**Calculated band gaps for crystals that contain oxygen**

Below are the calculated band gaps of 10 crystals that contain oxygen. The calculations used RPBE as implemented in Quantum ESPRESSO. Before these calculations, all structures were relaxed with PBEsol. The mean atomic mass in the table comes from the formula of each crystal rather than from the calculations.

```
crystal             band gap (eV)  mean atomic mass (u)
La2HfCoO6 (P4/mmm)           0.00                  61.1
W2MoSnO8 (Immm)              0.00                  59.2
SrLa2SnO6 (P2_1/c)           2.04                  58.0
HfNb2O6 (P-3m1)              0.00                  51.1
WMoO6 (P4mm)                 0.28                  47.0
Cs2S3N2O3 (Pm)               1.13                  43.8
CuScO2 (R-3m)                2.25                  35.1
TiO2 (rutile)                1.94                  26.6
Al2O3 (R-3)                  5.96                  20.4
SiO2 (rutile)                5.45                  20.0
```

On the whole, band gap and mean atomic mass move in opposite directions here: where the band gap is larger, the mean atomic mass is mostly lower. A departure from this pattern is seen for SrLa2SnO6 and WMoO6. Their band gaps are 2.04 eV and 0.28 eV, so SrLa2SnO6 has the larger band gap, but the mean atomic masses are 58.0 u and 47.0 u, so the mean atomic mass of SrLa2SnO6 is higher.

These results do not tell us whether all of the crystals can be made. Some of them exist only on paper.